Elastic constant C12, elastic constant C44, volume per atom and transverse speed of sound for a set of crystals that contain magnesium

Calculated values of elastic constant C12, elastic constant C44, volume per atom and transverse speed of sound are reported here for 11 crystals that contain magnesium. All calculations used SevenNet-0 as implemented in SevenNet.

```json
[
  {"crystal": "MgZnSi2O6", "structure": "R3", "C12 (GPa)": 147.9, "C44 (GPa)": 54.44, "volume per atom (Å³)": 9.19, "transverse speed of sound (km/s)": 4.5},
  {"crystal": "Mg4ZnO5", "structure": "R-3m", "C12 (GPa)": 86.6, "C44 (GPa)": 70.06, "volume per atom (Å³)": 9.75, "transverse speed of sound (km/s)": 4.4},
  {"crystal": "Mg2Sc3GaO8", "structure": "R-3m", "C12 (GPa)": 101.1, "C44 (GPa)": 58.81, "volume per atom (Å³)": 11.91, "transverse speed of sound (km/s)": 4.1},
  {"crystal": "MgNiO2", "structure": "P3m1", "C12 (GPa)": 110.1, "C44 (GPa)": 69.05, "volume per atom (Å³)": 9.50, "transverse speed of sound (km/s)": 3.8},
  {"crystal": "Mg3SeO2", "structure": "P-3m1", "C12 (GPa)": 92.7, "C44 (GPa)": 61.86, "volume per atom (Å³)": 13.03, "transverse speed of sound (km/s)": 3.7},
  {"crystal": "Mg2HfGeO6", "structure": "R3", "C12 (GPa)": 124.6, "C44 (GPa)": 64.23, "volume per atom (Å³)": 10.91, "transverse speed of sound (km/s)": 3.5},
  {"crystal": "MgHfO3", "structure": "R-3", "C12 (GPa)": 121.1, "C44 (GPa)": 65.45, "volume per atom (Å³)": 11.71, "transverse speed of sound (km/s)": 3.1},
  {"crystal": "MgCdS2", "structure": "P-4m2", "C12 (GPa)": 30.9, "C44 (GPa)": 27.04, "volume per atom (Å³)": 24.58, "transverse speed of sound (km/s)": 2.3},
  {"crystal": "Mg3HgS4", "structure": "P3m1", "C12 (GPa)": 42.1, "C44 (GPa)": 17.35, "volume per atom (Å³)": 24.08, "transverse speed of sound (km/s)": 2.3},
  {"crystal": "Mg4TeSe3", "structure": "P3m1", "C12 (GPa)": 32.4, "C44 (GPa)": 13.59, "volume per atom (Å³)": 28.68, "transverse speed of sound (km/s)": 2.2},
  {"crystal": "Mg2Pb", "structure": "antifluorite", "C12 (GPa)": 25.2, "C44 (GPa)": 15.93, "volume per atom (Å³)": 27.67, "transverse speed of sound (km/s)": 1.6}
]
```

Crystals with a larger volume per atom tend to have a lower transverse speed of sound. Mg2Sc3GaO8 and Mg2HfGeO6 do not follow this tendency. Mg2Sc3GaO8 has the larger volume per atom (11.91 Å³ against 10.91 Å³), but its transverse speed of sound is higher (4.1 km/s against 3.5 km/s).

The mean transverse speed of sound is 3.9 km/s among the 7 crystals that contain oxygen and 2.1 km/s among the rest. The highest transverse speed of sound in the table belongs to MgZnSi2O6 (4.5 km/s), the lowest to Mg2Pb (1.6 km/s). These calculations do not show whether all of these crystals can be made. Some of them exist only on paper.